Computed formation energy, maximum atomic spin moment and lattice parameter a for crystals of space group P31c

We ran PBE+U in VASP on 10 crystals of space group P31c. What came out is the formation energy, maximum atomic spin moment and lattice parameter a you see in the table. One column doesn't come from the calculations: the mean atomic mass. You get that from the formula.

```
crystal	formation energy (eV/atom)	max. spin moment of an atom (μB)	mean atomic mass (u)	a (Å)
Li2MgV3O8	-2.58	1.03	22.79	5.891
Li2V3NiO8	-2.31	1.79	25.24	5.876
Li2Mn3SbO8	-2.12	3.89	30.60	6.013
V3Zn2O8	-2.25	1.03	31.66	5.925
NaVPdF6	-2.57	1.85	32.70	5.522
Na2Mn3SbO8	-2.00	3.90	32.90	6.247
RbVCuO4	-1.92	0.58	37.71	5.534
VAgPdF6	-2.13	1.87	42.14	5.678
MnBi3O6	-1.50	4.12	77.79	7.699
FeBi3O6	-1.46	4.13	77.88	7.725
```

For the lattice parameter a, the two ends are FeBi3O6 at 7.725 Å and NaVPdF6 at 5.522 Å. Now compare the maximum atomic spin moment with the lattice parameter a. A larger maximum atomic spin moment mostly comes with a larger lattice parameter a. The trend isn't perfect. Compare VAgPdF6 with V3Zn2O8. Maximum atomic spin moment: 1.87 μB and 1.03 μB. Lattice parameter a: 5.678 Å and 5.925 Å. So VAgPdF6 has the larger maximum atomic spin moment, but its lattice parameter a is smaller. There are 6 crystals here that contain vanadium. On average their lattice parameter a is 5.738 Å, against 6.921 Å for the remaining ones.